Table of change in volume per atom and distance to the site's neighbours for bismuth-doped crystals

We have now calculated the change in volume per atom and distance to the site's neighbours for 9 bismuth-doped crystals, using PET-OMat-S in UPET, and the results are collected in the table.

| crystal | crystal structure | defect | change in volume (%) | mean distance to neighbours (Å) |
|---|---|---|---|---|
| Sn2TeSe | R-3m | Bi-doped, cell of 28 atoms | 1.2 | 3.133 |
| Si | Ia-3 | Bi-doped, cell of 64 atoms | 1.3 | 2.714 |
| GeO2 | P4_2/mnm | Bi-doped, cell of 24 atoms | 8.0 | 2.161 |
| MgCu3Se2S2 | P3m1 | Bi-doped, cell of 32 atoms | 2.1 | 2.674 |
| CrMoCN | P3m1 | Bi-doped, cell of 36 atoms | 4.3 | 2.425 |
| Mg2SiGeN4 | P2_1 | Bi-doped, cell of 32 atoms | 3.6 | 2.383 |
| HfO2 | P2_1/c | Bi-doped, cell of 24 atoms | 3.4 | 2.294 |
| GdSb | rock salt | Bi-doped, cell of 32 atoms | 0.4 | 3.175 |
| Ni8Si3Ge5 | Pm | Bi-doped, cell of 32 atoms | 3.0 | 2.605 |

- As a rough rule here, the larger the distance to the site's neighbours, the smaller the change in volume per atom.
- The trend does not hold for Bi-doped CrMoCN compared with Bi-doped HfO2. With 2.425 Å against 2.294 Å, Bi-doped CrMoCN has the larger distance to the site's neighbours, but its change in volume per atom of 4.3 % is larger than that of Bi-doped HfO2, which is 3.4 %.
- Splitting the table, we find a mean change in volume per atom of 4.9 % for the 3 crystals that contain germanium and 2.1 % for the others.